Calculated formation energy and density of states near the Fermi level of crystals of space group R3m

The formation energy and density of states near the Fermi level given here for 13 crystals of space group R3m come from PBEsol calculations in GPAW. The formula, not the calculation, gives the mean atomic mass.

```
crystal,mean atomic mass (u),formation energy (eV/atom),DOS within 0.2 eV of the Fermi level (states/eV per atom)
Rb2WI3Cl3,93.54,-1.114,1.1
Ta2CoNiSi2,89.28,-0.526,0.5
Li4Au2SiSn,71.06,-0.517,0.2
V2CoNiSi2,45.95,-0.476,0.9
NiSe,68.83,-0.334,0.5
In3Au2Sn,142.85,-0.249,0.4
Cu3AgPd2Sn2,93.60,-0.161,0.3
CrCdTe2,104.90,-0.009,0.5
GaInBiSb,128.82,-0.002,0.1
Mn2CdNiSb2,87.42,0.202,0.5
Ru4GeC3,64.12,0.504,0.6
VAuGeC,83.14,0.927,0.8
GePb2C,124.76,1.007,0.2
```

The formation energy is highest for GePb2C and lowest for Rb2WI3Cl3, at 1.007 eV/atom and -1.114 eV/atom. No clear link between density of states near the Fermi level and formation energy appears here. The formation energy averages 0.813 eV/atom among the 3 crystals that contain germanium and -0.319 eV/atom among the others.

These calculations say nothing about whether every crystal listed can be made. Some of them exist only on paper.